### Calculated minimum optical phonon frequency, transverse speed of sound and bulk modulus of crystals of four elements

Below are 10 crystals of four elements with their minimum optical phonon frequency, transverse speed of sound and bulk modulus. We computed them with SevenNet-l3i5+D3(BJ), using SevenNet 0.13.0.

| crystal | structure | min. optical phonon at Γ (cm⁻¹) | transverse speed of sound (km/s) | bulk modulus (GPa) |
|---|---|---|---|---|
| ScAl2GaN4 | P4mm | 142.2 | 5.292 | 226.3 |
| MgCdGe2O6 | R3 | 129.1 | 3.447 | 161.9 |
| MgZnCdO3 | P2_1/m | 94.0 | 2.997 | 148.6 |
| HfZn2GeO6 | R3 | 85.9 | 3.376 | 198.2 |
| Ba2ZrSnO6 | P4/mmm | 83.2 | 3.778 | 150.9 |
| Mg2GeSnO6 | Cc | 61.5 | 2.913 | 88.8 |
| Li2TaOF5 | P3_1 | 60.6 | 2.663 | 56.0 |
| TaBi2AsO8 | P2/c | 43.2 | 2.179 | 119.5 |
| KZr2AlO6 | Pmmm | 36.4 | 3.056 | 149.5 |
| LiBiSCl2 | Cmcm | 34.3 | 1.861 | 32.6 |

ScAl2GaN4 has the highest minimum optical phonon frequency, at 142.2 cm⁻¹. LiBiSCl2 has the lowest minimum optical phonon frequency, at 34.3 cm⁻¹. A higher transverse speed of sound tends to go with a higher minimum optical phonon frequency. Not all crystals follow this. Ba2ZrSnO6 has a higher transverse speed of sound than MgZnCdO3, 3.778 km/s against 2.997 km/s. Its minimum optical phonon frequency, 83.2 cm⁻¹, is still lower than the 94.0 cm⁻¹ of MgZnCdO3. A further case is KZr2AlO6 against Mg2GeSnO6. With 3.056 km/s, KZr2AlO6's transverse speed of sound is higher than the 2.913 km/s of Mg2GeSnO6. Even so, KZr2AlO6's minimum optical phonon frequency of 36.4 cm⁻¹ is lower than the 61.5 cm⁻¹ of Mg2GeSnO6. MgZnCdO3 and KZr2AlO6 have nearly the same transverse speed of sound (2.997 km/s and 3.056 km/s). Their minimum optical phonon frequency differs clearly: 94.0 cm⁻¹ against 36.4 cm⁻¹.